Using VASP, we computed the density and lattice parameter b of 15 crystals of space group Immm that contain carbon at the r2SCAN level. The results are listed in the table.

\begin{tabular}{lrr}
\hline
crystal & density (g/cm³) & b (Å) \\
\hline
Ta2GeC & 12.26 & 5.34 \\
LiC & 1.36 & 4.82 \\
Zr3CN2 & 6.99 & 4.62 \\
Hf2TaC3 & 13.31 & 4.57 \\
NbV3SiC3 & 5.83 & 4.56 \\
ZrTa2C3 & 11.57 & 4.54 \\
HfTa2C3 & 13.86 & 4.52 \\
HfTa4C5 & 14.06 & 4.50 \\
HfTa6C7 & 14.15 & 4.49 \\
TaNb2C3 & 9.94 & 4.48 \\
Ta6NbC7 & 13.42 & 4.47 \\
TiTa2C3 & 11.38 & 4.43 \\
HfTi2CN2 & 8.28 & 4.42 \\
Ta2VC3 & 11.80 & 4.39 \\
Ti3CN2 & 5.22 & 4.26 \\
\hline
\end{tabular}

Values of the lattice parameter b span the interval between 4.26 Å, found for Ti3CN2, and 5.34 Å, found for Ta2GeC. We find no evident connection between the lattice parameter b and the density for this set of crystals.